Calculated lattice parameter a, density and formation energy of crystals with the cubic perovskite structure

This section reports the lattice parameter a, density and formation energy of 7 crystals with the cubic perovskite structure. The values were calculated with UPET, using PET-MAD-S 1.6+D3(BJ).

| crystal | a (Å) | density (g/cm³) | formation energy (eV/atom) |
|---|---|---|---|
| KMgF3 | 3.958 | 3.224 | -3.6467 |
| CsPbCl3 | 5.643 | 4.125 | -1.8273 |
| CsPbBr3 | 5.899 | 4.689 | -1.6499 |
| CsPbI3 | 6.300 | 4.788 | -1.3812 |
| CsMgF3 | 4.175 | 4.886 | -3.5184 |
| RbCdF3 | 4.392 | 4.996 | -2.7581 |
| CsPbF3 | 4.813 | 5.916 | -2.7412 |

The lowest density was calculated for KMgF3, 3.224 g/cm³, whereas CsPbF3 reaches the highest density in the set, 5.916 g/cm³. When the density is compared with the formation energy across the table, no systematic trend emerges. No steady trend of the density is observed on going down the group in CsPbF3 5.916 g/cm³, CsPbCl3 4.125 g/cm³, CsPbBr3 4.689 g/cm³, CsPbI3 4.788 g/cm³.